Crystals that contain nitrogen: calculated minimum direct gap and effective electron mass

This table gives the minimum direct gap and effective electron mass of 13 crystals that contain nitrogen. Every value was computed with LAK using VASP. Geometries come from an earlier relaxation with PBEsol.

| crystal | minimum direct gap (eV) | electron mass (mₑ) |
|---|---|---|
| ScAlN2 (C2/m) | 2.43 | 0.579 |
| YAl2InN4 (R3m) | 2.55 | 0.551 |
| Y2ScInN4 (R3m) | 2.09 | 0.420 |
| Al7GaN8 (P3m1) | 4.50 | 0.355 |
| MgGePN (P3m1) | 2.74 | 0.336 |
| ScAl4GaN6 (Cm) | 4.42 | 0.319 |
| YSc2AlN4 (I4/mmm) | 0.97 | 0.313 |
| Al2InN3 (Cc) | 2.90 | 0.276 |
| Si3Pb3N8 (P-6) | 0.52 | 0.262 |
| AlGa2N3 (Imm2) | 3.38 | 0.246 |
| YAlGa2N4 (Pm) | 2.67 | 0.223 |
| YAlIn2N4 (Pm) | 1.71 | 0.195 |
| YGaInN3 (C2/m) | 1.61 | 0.160 |

In this set, knowing the minimum direct gap of a crystal says little about its effective electron mass. ScAlN2 has the largest effective electron mass in the table, at 0.579 mₑ, and YGaInN3 the smallest, at 0.160 mₑ. The 4 crystals that contain scandium have a mean effective electron mass of 0.408 mₑ, the others one of 0.289 mₑ.